**Results for crystals of space group R-3m: density of states near the Fermi level and Fermi velocity**

Listed below are 7 crystals of space group R-3m together with their density of states near the Fermi level and Fermi velocity, as obtained from calculations with LDA in Elk. Structural relaxation had been performed separately, with r2SCAN+D3(BJ), before the values reported here were computed. The column for mean atomic mass requires no calculation, since it is determined by the chemical formula.

```
crystal  DOS within 0.2 eV of the Fermi level (states/eV per atom)  mean atomic mass (u)  mean Fermi velocity (×10⁵ m/s)
YCl                                                           1.77                    62                             0.9
ScCl                                                          1.82                    40                             0.9
LaCl                                                          1.75                    87                             1.1
SnTe2                                                         0.71                   125                             4.9
TaS2                                                          0.53                    82                             5.0
P                                                             0.18                    31                             6.4
PtTe                                                          0.47                   161                             8.0
```

Crystals with a higher density of states near the Fermi level tend to have a lower Fermi velocity, although the relation is not strict. Against this tendency, PtTe has a higher density of states near the Fermi level than P (0.47 states/eV per atom and 0.18 states/eV per atom) but a higher Fermi velocity (8.0 ×10⁵ m/s and 6.4 ×10⁵ m/s).